The table below lists the density of states near the Fermi level and Fermi velocity of 12 crystals that contain zinc, calculated with HSE06 in the unnamed code. The structures were taken from an earlier relaxation with r2SCAN. The mean atomic mass follows from the chemical formula, so it does not depend on the calculations.

```
crystal,DOS within 0.2 eV of the Fermi level (states/eV per atom),mean atomic mass (u),mean Fermi velocity (×10⁵ m/s)
ZnAu3 (Cmmm),0.255,164.07,10.864
Zn3Pt (P-6m2),0.271,97.81,8.578
ZnGaCuIr (I-4m2),0.234,97.72,9.167
La2ZnSi (Amm2),0.649,92.82,2.580
ZnNiSb (half-Heusler),0.297,81.94,10.780
Zn2CuAg (P4/mmm),0.197,75.54,13.924
Zn2CuPd (P4/mmm),0.269,75.18,10.058
Zr2TiZn (P4/mmm),0.906,73.92,3.271
MgZnSn (half-Heusler),0.192,69.46,9.593
ZnNiCu2 (P4/mmm),0.220,62.79,8.504
Sc2ZnGa (P4/mmm),0.450,56.25,5.157
MgZn2Cu (P4/mmm),0.208,54.65,11.723
```

The Fermi velocity and the density of states near the Fermi level tend to move in opposite directions: where the Fermi velocity is higher, the density of states near the Fermi level is mostly lower. The trend does not hold for ZnNiSb and ZnNiCu2. Although the Fermi velocity of ZnNiSb is higher, at 10.780 ×10⁵ m/s compared with 8.504 ×10⁵ m/s, its density of states near the Fermi level is higher: 0.297 states/eV per atom against 0.220 states/eV per atom.